## Point defects in crystals that contain barium: computed change in volume per atom and distance to the site's neighbours

The table below lists change in volume per atom and distance to the site's neighbours for 14 point defects in crystals that contain barium, all calculated with PBEsol in GPAW.

```
crystal,crystal structure,defect,change in volume (%),mean distance to neighbours (Å)
Ba2CuO3,Immm,16.7% N,0.1,1.9645
Ba2TiTaO6,P4/mmm,8.33% N,0.3,1.9680
BaAl2O4,P6_322,25% Pb,8.0,2.1794
BaZr2PbO6,Pmm2,8.33% F,1.3,2.2253
BaSnO3,I4/mcm,"Cl-doped, cell of 30 atoms",5.8,2.4356
BaSi2,P6/mmm,"As-doped, cell of 36 atoms",1.8,2.5385
BaPt5,P6/mmm,10% Zn,-0.5,2.6402
BaGe5,Imma,5% As,0.5,2.6530
Ba4GeBr4,P-43m,25% S,-0.9,2.9771
Ba2CaWS6,I4/m,"Y-doped, cell of 30 atoms",-3.0,3.0564
BaPtSi3,I4mm,"Ca-doped, cell of 25 atoms",-1.9,3.2994
BaAuAs,P6_3/mmc,"La-doped, cell of 24 atoms",-2.0,3.3660
Ba2Ge,Pnma,"Ga-doped, cell of 24 atoms",0.2,3.5600
BaFe2As2,I4/mmm,"La-doped, cell of 25 atoms",-2.4,3.6022
```

In most cases a larger distance to the site's neighbours goes along with a smaller change in volume per atom. As-doped BaSi2 and Ba2CuO3 with 16.7% N are a case where it does not hold. As-doped BaSi2 has 2.5385 Å for distance to the site's neighbours and Ba2CuO3 with 16.7% N has 1.9645 Å, yet the change in volume per atom of As-doped BaSi2 is larger, at 1.8 % against 0.1 %.

A further case is Cl-doped BaSnO3. With 2.4356 Å, it has the larger distance to the site's neighbours compared with 1.9680 Å for Ba2TiTaO6 with 8.33% N, yet its change in volume per atom of 5.8 % is larger than the 0.3 % found for Ba2TiTaO6 with 8.33% N. If we split the table, the 5 crystals that contain oxygen come to 3.1 % on average for change in volume per atom, and the remaining ones to -0.9 %. For change in volume per atom, the range runs from -3.0 % for Y-doped Ba2CaWS6 up to 8.0 % for BaAl2O4 with 25% Pb.